Worked example: volume per atom and effective hole mass of crystals that contain arsenic

The volume per atom and effective hole mass of 10 crystals that contain arsenic were calculated with r2SCAN. The program was the unnamed code. The results are in the table.

| crystal | volume per atom (Å³) | hole mass (mₑ) |
|---|---|---|
| AlGaSbAs (Cm) | 25.8 | 0.13 |
| AlGa2InSbAs3 (Cm) | 25.6 | 0.12 |
| AlGaInAs3 (P3m1) | 24.6 | 0.14 |
| Mg2Ge2AsP3 (C2) | 22.7 | 0.28 |
| Ga2AsP (P2_1/m) | 21.7 | 0.19 |
| ZnGeAsP (P-4) | 21.2 | 0.16 |
| Al2InB3As6 (Cm) | 19.1 | 0.19 |
| Al5AsP3N (R3m) | 18.8 | 0.37 |
| NbAsO4 (P-1) | 13.8 | 1.99 |
| InAsO4 (Cmmm) | 11.0 | 1.51 |

Crystals with a larger volume per atom mostly have a smaller effective hole mass. Not every pair follows the trend. Take Mg2Ge2AsP3 and ZnGeAsP, with a volume per atom of 22.7 Å³ and 21.2 Å³. The effective hole mass values are 0.28 mₑ and 0.16 mₑ. So the effective hole mass of Mg2Ge2AsP3 is larger, against the trend.